This page collects 12 films with (010) faces that contain selenium together with their ionisation energy and band gap, which we calculated with PBE using SIESTA 5.4.2. The crystal structures used here had been relaxed beforehand with PBEsol.

```
crystal,crystal structure,film,ionisation energy (eV),band gap (eV)
Zn2SeS(010),Cm,3.9 Å,5.8,3.234
Ba2Bi2Se3O2(010),C2/m,4.2 Å,4.8,2.416
Zn5TeSe3S(010),Imm2,6.0 Å,5.1,1.779
Cd5Te4Se(010),R3m,6.8 Å,5.2,1.721
Ga2Se3(010),Cc,11.7 Å,5.3,1.372
HgPb3Te3Se(010),Amm2,12.1 Å,4.6,1.059
Pb6SeS5(010),C2/m,12.6 Å,4.3,1.002
LiAsSe2(010),Cc,5.4 Å,5.2,0.988
Ge4Te2SeS(010),Cm,4.0 Å,4.5,0.622
Pb3TeSe2(010),P2_1/m,6.6 Å,4.4,0.540
Pb2TeSe(010),Pmc2_1,15.0 Å,3.5,0.386
PdPtSe4(010),P2_1/c,11.8 Å,4.5,0.147
```

On the whole, the ionisation energy follows the band gap: where the band gap is larger, the ionisation energy tends to be higher too. Ba2Bi2Se3O2(010) and Ga2Se3(010) break the pattern: Ba2Bi2Se3O2(010) has the larger band gap of the two (2.416 eV versus 1.372 eV), and still its ionisation energy (4.8 eV) is lower than that of Ga2Se3(010) (5.3 eV). Likewise, Pb6SeS5(010) has a larger band gap than PdPtSe4(010), with 1.002 eV against 0.147 eV, and still its ionisation energy of 4.3 eV is lower than the 4.5 eV found for PdPtSe4(010).